## Computed density of states near the Fermi level and net spin moment per atom for crystals of space group P6_3/mmc

Here are 8 crystals of space group P6_3/mmc, each with its density of states near the Fermi level and net spin moment per atom as calculated using PBEsol in VASP.

| crystal | DOS within 0.2 eV of the Fermi level (states/eV per atom) | net moment per atom (μB) |
|---|---|---|
| MnGaPt | 0.580 | 1.13 |
| LiSmO2 | 1.414 | 1.25 |
| MnCoSn | 0.773 | 1.14 |
| DyMg2 | 2.591 | 1.58 |
| Zr2VC | 0.989 | 0.28 |
| VBeN2 | 0.440 | 0.14 |
| InNi3 | 1.133 | 0.12 |
| Fe3Si | 1.161 | 1.20 |

The density of states near the Fermi level spans the range from 0.440 states/eV per atom for VBeN2 to 2.591 states/eV per atom for DyMg2. As a loose trend, the net spin moment per atom is larger in those crystals whose density of states near the Fermi level is higher. One pair that breaks the pattern is InNi3 and MnGaPt. Although InNi3 has a higher density of states near the Fermi level (1.133 states/eV per atom, compared with 0.580 states/eV per atom for MnGaPt), its net spin moment per atom is smaller (0.12 μB, compared with 1.13 μB).